### Computed maximum zone-centre phonon frequency without LO shift, density and lattice parameter a for crystals of space group F-43m that contain bismuth

Calculation setup: PET-OMat-S, code UPET. The table gives maximum zone-centre phonon frequency without LO shift, density and lattice parameter a for 10 crystals of space group F-43m that contain bismuth.

<table>
<tr><th>crystal</th><th>max. phonon at Γ, no LO shift (cm⁻¹)</th><th>density (g/cm³)</th><th>a (Å)</th></tr>
<tr><td>NiCuAgBi</td><td>132.68</td><td>10.6</td><td>6.5078</td></tr>
<tr><td>Cu2AgBi</td><td>111.70</td><td>10.2</td><td>6.6225</td></tr>
<tr><td>Ag2AuBi</td><td>85.15</td><td>12.2</td><td>6.9760</td></tr>
<tr><td>InAuPdBi</td><td>98.10</td><td>11.8</td><td>7.0615</td></tr>
<tr><td>Li2HgBi</td><td>217.32</td><td>7.6</td><td>7.1810</td></tr>
<tr><td>AuHg2Bi</td><td>63.86</td><td>13.6</td><td>7.3241</td></tr>
<tr><td>InCu4Bi</td><td>226.25</td><td>9.7</td><td>7.3452</td></tr>
<tr><td>In2AuBi</td><td>83.58</td><td>10.1</td><td>7.4879</td></tr>
<tr><td>SrCaHfBiO6</td><td>785.99</td><td>6.6</td><td>8.4919</td></tr>
<tr><td>TaGePbBiO6</td><td>798.91</td><td>8.2</td><td>8.5325</td></tr>
</table>

There is an inverse tendency between maximum zone-centre phonon frequency without LO shift and density. Where the maximum zone-centre phonon frequency without LO shift is higher, the density is mostly lower. NiCuAgBi goes against this: its maximum zone-centre phonon frequency without LO shift is higher than that of In2AuBi (132.68 cm⁻¹ against 83.58 cm⁻¹), yet its density is higher (10.6 g/cm³ against 10.1 g/cm³). The maximum zone-centre phonon frequency without LO shift of TaGePbBiO6 is the highest in the set (798.91 cm⁻¹), and that of AuHg2Bi is the lowest (63.86 cm⁻¹).